# Summary of change in volume per atom, distance to the site's neighbours and substitution energy for lithium-doped crystals

The table lists the change in volume per atom, distance to the site's neighbours and substitution energy of 12 lithium-doped crystals, calculated with r2SCAN in VASP 6.6.1.

```
crystal    crystal structure                      defect  change in volume (%)  mean distance to neighbours (Å)  substitution energy (eV)
SnC                     R-3m  Li-doped, cell of 28 atoms                 -0.39                            2.252                    -0.686
Na2O            antifluorite  Li-doped, cell of 48 atoms                 -1.21                            2.261                    -0.446
Mg                       fcc  Li-doped, cell of 27 atoms                 -0.62                            3.150                    -0.084
Mg2Ge           antifluorite  Li-doped, cell of 48 atoms                 -0.18                            2.773                    -0.018
Na2Ta4O11               R-3c  Li-doped, cell of 34 atoms                  0.07                            2.541                     0.096
GaAgTe2                I-42d  Li-doped, cell of 32 atoms                 -0.33                            2.697                     0.266
NaLaTi2O6              I-42m  Li-doped, cell of 40 atoms                 -0.45                            2.728                     0.283
CaCdAu2              Heusler  Li-doped, cell of 32 atoms                  0.32                            3.077                     0.352
NaMo3Se3              P6_3/m  Li-doped, cell of 28 atoms                 -0.06                            3.425                     0.367
YZn                CsCl type  Li-doped, cell of 32 atoms                  0.64                            3.154                     0.824
BaPd2            cubic Laves  Li-doped, cell of 24 atoms                  0.40                            2.792                     0.960
HfBe2                 P6/mmm  Li-doped, cell of 36 atoms                  1.21                            2.262                     1.813
```

The substitution energy and the change in volume per atom tend to rise together, with a higher substitution energy usually accompanied by a larger change in volume per atom. One departure from this is found for Li-doped NaLaTi2O6 compared with Li-doped Mg2Ge. The substitution energy is higher for Li-doped NaLaTi2O6 (0.283 eV against -0.018 eV), but the change in volume per atom is smaller (-0.45 % against -0.18 %). Likewise, the tendency is not followed by Li-doped Mg and Li-doped SnC. A higher substitution energy is found for Li-doped Mg than for Li-doped SnC (-0.084 eV and -0.686 eV, respectively), while the change in volume per atom of Li-doped Mg, at -0.62 %, is smaller than that of Li-doped SnC, at -0.39 %. Values of the substitution energy range from -0.686 eV for Li-doped SnC to 1.813 eV for Li-doped HfBe2.

All defects are taken as neutral. Their energies refer to exchange of atoms with the pure elements.